### Calculated distance to the site's neighbours, maximum gap near the Fermi level and change in volume per atom for point defects in crystals that contain zinc

For 8 point defects in crystals that contain zinc, the distance to the site's neighbours, maximum gap near the Fermi level and change in volume per atom were calculated with PBE in VASP 6.6.1, and the results are collected below.

```
crystal     crystal structure                                                              defect  mean distance to neighbours (Å)  max. gap near the Fermi level (eV)  change in volume (%)
Ba4MgZnAs4               I222                                                            12.5% Cs                             3.60                                 0.9                   1.6
MgZn4Se4S                 R3m                                          Te-doped, cell of 30 atoms                             2.68                                 1.2                   1.7
Mg2Zn4SeS5               P3m1                                          As-doped, cell of 36 atoms                             2.54                                 1.4                   1.1
MgZnO2                     Pm                                          Ga-doped, cell of 24 atoms                             2.11                                 1.7                   2.0
ZnIn2GeO6                 R-3                                          Ga-doped, cell of 40 atoms                             2.01                                 1.2                   0.7
MgZn3CdSe5                R3m                                                             6.67% N                             2.00                                 0.9                  −4.3
ZnSiN2                    R3m  Ga-doped, −1% biaxial strain in the (0001) plane, cell of 28 atoms                             1.94                                 0.8                  −0.3
Zn5BeO6                  P31m                                                               20% B                             1.51                                 1.8                  −9.2
```

Of the crystals in the table, Zn5BeO6 with 20% B has the largest maximum gap near the Fermi level, at 1.8 eV, while Ga-doped ZnSiN2 has the smallest, at 0.8 eV. For these crystals, there is no evident connection between the maximum gap near the Fermi level and the change in volume per atom. Averaged over the 3 crystals that contain oxygen, the maximum gap near the Fermi level comes to 1.6 eV. For the remaining crystals the mean is 1.0 eV.